This table holds calculated maximum zone-centre phonon frequency without LO shift and formation energy for 14 crystals that contain titanium. The method is r2SCAN, the unnamed program.

```
crystal	structure	max. phonon at Γ, no LO shift (cm⁻¹)	formation energy (eV/atom)
ThTiB4	Cmmm	838	-0.732
TiGeO4	Pmn2_1	836	-2.564
HfTiSn2O6	I4mm	831	-2.539
SrCaTiSnO6	Pmm2	824	-2.908
HfTiPb2O6	Amm2	802	-2.640
BaSr2Ti3O9	P-3m1	801	-3.435
Ti3InC	Pm-3m	642	-0.678
TiBiO3	R-3c	630	-2.173
TiNbC2	I4_1/amd	627	-0.910
KTi2PC	P4mm	578	-0.594
TiS2	Pca2_1	402	-1.324
TiTa3Ru2	P4/mmm	284	-0.319
Ti2CrPt	Heusler	282	-0.523
HfTiNi2Sn2	Pmn2_1	268	-0.627
```

The highest formation energy in the table belongs to TiTa3Ru2, -0.319 eV/atom, the lowest to BaSr2Ti3O9, -3.435 eV/atom. As a rule, where the maximum zone-centre phonon frequency without LO shift is higher, the formation energy is lower. Against this tendency, ThTiB4 has a higher maximum zone-centre phonon frequency without LO shift than BaSr2Ti3O9 (838 cm⁻¹ against 801 cm⁻¹) and yet a higher formation energy (-0.732 eV/atom against -3.435 eV/atom). Similar maximum zone-centre phonon frequency without LO shift does not mean similar formation energy: ThTiB4 and SrCaTiSnO6 have 838 cm⁻¹ and 824 cm⁻¹, but -0.732 eV/atom and -2.908 eV/atom.